# Films with (010) faces compared by minimum direct gap, ionisation energy and electron affinity

What this table holds is the minimum direct gap, ionisation energy and electron affinity of 11 films with (010) faces. None of it is measured: every value comes from PBEsol calculations run in GPAW with local orbitals.

| crystal | crystal structure | film | minimum direct gap (eV) | ionisation energy (eV) | electron affinity (eV) |
|---|---|---|---|---|---|
| HfTiO4(010) | P2_1/m | 7.7 Å | 3.8 | 7.5 | 3.739 |
| SiGeO4(010) | Pc | 14.1 Å | 3.1 | 7.7 | 4.595 |
| SnSiO4(010) | Pc | 10.7 Å | 2.9 | 7.8 | 4.978 |
| LiGaS2(010) | Pna2_1 | 7.9 Å | 2.9 | 6.3 | 3.343 |
| Ga3InSbAs3(010) | Cm | 4.2 Å | 1.8 | 5.0 | 3.530 |
| Nb2O5(010) | Pmmn | 19.3 Å | 1.6 | 5.8 | 4.935 |
| Pb3SeS2(010) | Immm | 12.0 Å | 1.1 | 4.4 | 3.326 |
| ScAlN2(010) | Pmmn | 10.9 Å | 1.0 | 4.1 | 3.136 |
| Si2CN4(010) | P2_1/m | 6.9 Å | 0.9 | 5.1 | 4.219 |
| AlInCu2O4(010) | C2/m | 6.1 Å | 0.5 | 4.7 | 4.254 |
| BiSb3Te6(010) | Cm | 8.5 Å | 0.5 | 4.6 | 4.151 |

The 5 crystals that contain oxygen have a mean minimum direct gap of 2.4 eV, while the others average 1.4 eV. Looking across the table, a higher ionisation energy tends to come with a larger minimum direct gap. Compare AlInCu2O4(010) with ScAlN2(010). The ionisation energy is higher for AlInCu2O4(010) (4.7 eV against 4.1 eV), but the minimum direct gap of AlInCu2O4(010) is smaller (0.5 eV against 1.0 eV).